The table below gives the formation energy, longitudinal speed of sound and Poisson's ratio of 8 crystals of space group R-3. All values come from MACE-MPA-0 calculations carried out in MACE.

\begin{tabular}{lrrr}
\hline
crystal & formation energy (eV/atom) & longitudinal speed of sound (km/s) & Poisson's ratio \\
\hline
Ir3RuSe8 & -0.36 & 5.39 & 0.249 \\
TaAg2AsO6 & -1.46 & 5.94 & 0.307 \\
ScInBi2O6 & -2.00 & 4.61 & 0.264 \\
ScGaBi2O6 & -2.06 & 4.68 & 0.255 \\
ScAlBi2O6 & -2.35 & 4.95 & 0.231 \\
Sc3BiO6 & -3.05 & 6.10 & 0.330 \\
MgHfO3 & -3.33 & 5.85 & 0.281 \\
YScO3 & -3.66 & 7.32 & 0.300 \\
\hline
\end{tabular}

A higher longitudinal speed of sound tends to go with a higher Poisson's ratio in this table. One exception concerns Ir3RuSe8 and ScInBi2O6: Ir3RuSe8 has the higher longitudinal speed of sound, 5.39 km/s compared with 4.61 km/s, but its Poisson's ratio, 0.249, is lower than the 0.264 of ScInBi2O6.